## The surface energy and mean nearest-neighbour distance of films that contain gold from calculation

Using UPET, I obtained the surface energy and mean nearest-neighbour distance of 10 films that contain gold at the PET-OMat-S level. These calculated values are listed in the table.

\begin{tabular}{lrrrr}
\hline
crystal & crystal structure & film & surface energy (J/m²) & mean nearest-neighbour distance (Å) \\
\hline
Ni2AuIr(110) & Pmmm & 6.5 Å & 1.579 & 2.5355 \\
CoAu(110) & P4/mmm & 7.8 Å & 1.313 & 2.5796 \\
Cu5Au2(100) & C2/m & 13.1 Å & 1.221 & 2.5694 \\
ThAu2Si2(100) & I4/mmm & 8.6 Å & 1.082 & 2.6101 \\
Ni2AuSn(001) & Cmcm & 4.3 Å & 0.977 & 2.5950 \\
GaCoAgAu(110) & P4mm & 6.1 Å & 0.933 & 2.5495 \\
Ag3Au(11-20) & R-3m & 4.4 Å & 0.881 & 2.8390 \\
NiAuSn2(11-20) & P-3m1 & 8.4 Å & 0.801 & 2.6007 \\
AuSnSb(001) & P2\_13 & 13.3 Å & 0.349 & 2.7353 \\
GaAuTe2(11-20) & R3m & 6.8 Å & 0.125 & 2.6385 \\
\hline
\end{tabular}

I observe a general tendency for the surface energy to be lower in crystals whose mean nearest-neighbour distance is larger, with some exceptions. I find a departure from this tendency in CoAu(110) and GaCoAgAu(110). The mean nearest-neighbour distance is 2.5796 Å for CoAu(110) and 2.5495 Å for GaCoAgAu(110), so it is larger for CoAu(110), yet the surface energy of CoAu(110), 1.313 J/m², is higher than the 0.933 J/m² of GaCoAgAu(110). The surface energy ranges from 0.125 J/m² for GaAuTe2(11-20) to 1.579 J/m² for Ni2AuIr(110).